Calculated density, formation energy and mean nearest-neighbour distance for crystals that contain indium

This file covers 18 crystals that contain indium. Their density, formation energy and mean nearest-neighbour distance are results of calculations with PBE in Quantum ESPRESSO 7.5, not measured values. Unlike the other columns, the mean atomic mass is obtained from the formula alone.

```
crystal,density (g/cm³),mean atomic mass (u),formation energy (eV/atom),mean nearest-neighbour distance (Å)
In4PN3 (P-43m),6.0,66.53,0.13,2.26
Al2In2Sb3N (Cmm2),5.2,82.86,-0.03,2.33
GaIn5Sb6 (Pm),5.4,114.53,-0.12,2.81
InAg7O4 (C2/m),6.7,77.83,-0.15,2.11
Ga3InSb3As (R3m),5.3,95.52,-0.16,2.62
AlGa2InSbAs3 (R3m),4.9,78.47,-0.25,2.55
Al3InSb2As2 (Amm2),4.3,73.64,-0.25,2.59
Ga2In3As4P (Imm2),5.1,81.46,-0.26,2.57
Ga2InAs3 (P3m1),5.1,79.84,-0.29,2.52
ZrHfIn3Au3 (Fmm2),12.2,150.64,-0.31,3.02
Al3InAs2P2 (Fmm2),3.6,50.94,-0.47,2.44
Al2GaInN4 (Pm),5.0,36.82,-0.73,1.94
ScInN2 (P4/nmm),6.4,46.95,-0.78,2.25
Sc2GaInSe6 (P-3m1),4.7,74.83,-0.89,2.67
YScInN3 (I4mm),6.1,48.45,-1.06,2.27
Y6GaInN8 (C2/m),6.2,51.88,-1.22,2.38
CsIn2MoF6 (Fm-3m),4.2,57.25,-2.03,2.40
InP3O9 (Cc),3.2,27.06,-2.06,1.57
```

Across the table, the mean atomic mass mostly rises with the formation energy, though not in every case. The tendency does not hold for In4PN3 and ZrHfIn3Au3. Although the formation energy of In4PN3 is higher (0.13 eV/atom compared with −0.31 eV/atom), its mean atomic mass, 66.53 u, is lower than that of ZrHfIn3Au3, 150.64 u. Values of the formation energy lie between −2.06 eV/atom, for InP3O9, and 0.13 eV/atom, for In4PN3.